### Crystals with the antifluorite structure: minimum direct gaps

FLEUR was used with PBEsol to calculate minimum direct gaps. The calculations cover 6 crystals with the antifluorite structure. The table below gives the results. The calculations start from structures that had already been relaxed with PBE. The column for mean atomic mass does not come from the calculations. It is derived from the formula of each crystal.

```
crystal,minimum direct gap (eV),mean atomic mass (u)
K2Te,2.09,68.6
Na2S,2.35,26.0
Li2Te,3.01,47.2
Li2Se,3.24,31.0
Li2S,4.09,15.3
Li2O,5.12,10.0
```

For Li2O, the minimum direct gap is 5.12 eV. No other crystal in the table reaches this value. At the other end, K2Te has the smallest minimum direct gap, 2.09 eV. The data show an inverse tendency. A higher mean atomic mass generally comes with a smaller minimum direct gap.

Li2Te and Na2S are an example of an exception. Although the mean atomic mass of Li2Te is higher, at 47.2 u against 26.0 u, its minimum direct gap is larger, at 3.01 eV against 2.35 eV. The series Li2O 5.12 eV, Li2S 4.09 eV, Li2Se 3.24 eV, Li2Te 3.01 eV replaces one element by the next one down its group. Each step lowers the minimum direct gap.